The table lists the band gap and electron affinity of 12 single layers. All values were calculated with LDA in VASP 6.6.1.

\begin{tabular}{lrr}
\hline
crystal & band gap (eV) & electron affinity (eV) \\
\hline
WMo3S8 & 1.8 & 4.263 \\
Sb2TeS2 & 0.6 & 4.689 \\
Y2MgH8 & 2.4 & 4.430 \\
HgI2 & 1.9 & 4.312 \\
MgPb2O3 & 2.7 & 2.204 \\
GeC & 2.1 & 3.009 \\
MoO3 & 1.5 & 7.234 \\
LiHO & 3.9 & 1.302 \\
ZnCd3I8 & 2.2 & 4.099 \\
GaS & 2.5 & 3.941 \\
WMoO4 & 1.1 & 5.649 \\
PtSe2 & 1.3 & 4.561 \\
\hline
\end{tabular}

In most cases, a larger band gap goes with a smaller electron affinity. There may be exceptions. An exception is Y2MgH8. Its band gap is larger than that of WMo3S8, at 2.4 eV against 1.8 eV. Its electron affinity is larger, though, at 4.430 eV against 4.263 eV. One more exception is MoO3 compared with Sb2TeS2. Its band gap is larger, 1.5 eV against 0.6 eV. Its electron affinity is larger, 7.234 eV against 4.689 eV. We split the table into two groups. The 3 crystals that contain molybdenum have a mean electron affinity of 5.715 eV. The others average 3.616 eV.